## Worked example: volume per atom and density of crystals of two elements

We start from a table of 13 crystals of two elements. The columns give the volume per atom and density, which were obtained from PET-OMat-S calculations run in UPET. The mean atomic mass listed here follows from the formula and does not depend on the calculations.

| crystal | mean atomic mass (u) | volume per atom (Å³) | density (g/cm³) |
|---|---|---|---|
| MnTe2 (Pa-3) | 103 | 21.42 | 8.01 |
| FeRu (P4/nmm) | 78 | 12.61 | 10.33 |
| Hf3Ni4 (R-3) | 110 | 15.16 | 12.06 |
| Ni3Pt5 (Cmm2) | 144 | 14.01 | 17.06 |
| VO2 (fluorite) | 28 | 9.25 | 4.96 |
| ZrO2 (Pbcn) | 41 | 12.74 | 5.35 |
| CoPd (Pmmn) | 83 | 13.34 | 10.29 |
| PtTe2 (Pa-3) | 150 | 24.87 | 10.02 |
| RhB (NiAs type) | 57 | 10.24 | 9.22 |
| TiGe2 (P6_222) | 64 | 16.15 | 6.62 |
| BaSi6 (Cmcm) | 44 | 20.31 | 3.57 |
| MgC2 (rutile) | 16 | 12.94 | 2.07 |
| NiAu (R-3m) | 128 | 14.52 | 14.61 |

Reading down the density column, Ni3Pt5 has the highest value at 17.06 g/cm³, and MgC2 has the lowest at 2.07 g/cm³. In most rows, the mean atomic mass is higher when the density is higher. This is a tendency rather than a strict rule. An exception appears with Hf3Ni4 and PtTe2. Although Hf3Ni4 has the higher density (12.06 g/cm³ against 10.02 g/cm³), its mean atomic mass of 110 u is lower than the 150 u of PtTe2. Why is PtTe2 less dense than Hf3Ni4 when its atoms are heavier? Its volume per atom of 24.87 Å³ is enough larger than the 15.16 Å³ of Hf3Ni4 to outweigh the extra mass. The mean density is 14.58 g/cm³ for the 3 crystals that contain nickel and 7.04 g/cm³ for those that do not.